The Young's modulus, birefringence and refractive index of 6 crystals of two elements were calculated with r2SCAN in the unnamed code and are tabulated below.

| crystal | structure | Young's modulus (GPa) | birefringence, extraordinary less ordinary index | long-wavelength refractive index |
|---|---|---|---|---|
| GeO2 | P3_121 | 67.01 | 0.0276 | 1.7 |
| TiO2 | I4_1/amd | 168.40 | -0.0897 | 2.5 |
| HfO2 | rutile | 281.20 | 0.1244 | 2.1 |
| BaO | NiAs type | 78.65 | 0.0461 | 2.0 |
| KCl | rock salt | 26.42 | 0.0000 | 1.5 |
| Ga2O3 | R-3c | 271.32 | -0.0293 | 2.0 |

HfO2 has the highest Young's modulus in the table, at 281.20 GPa, and KCl the lowest, at 26.42 GPa. Crystals with a higher Young's modulus generally have a higher refractive index. The tendency does not hold for HfO2 and TiO2: the Young's modulus of HfO2 is higher (281.20 GPa against 168.40 GPa), while its refractive index is lower (2.1 against 2.5).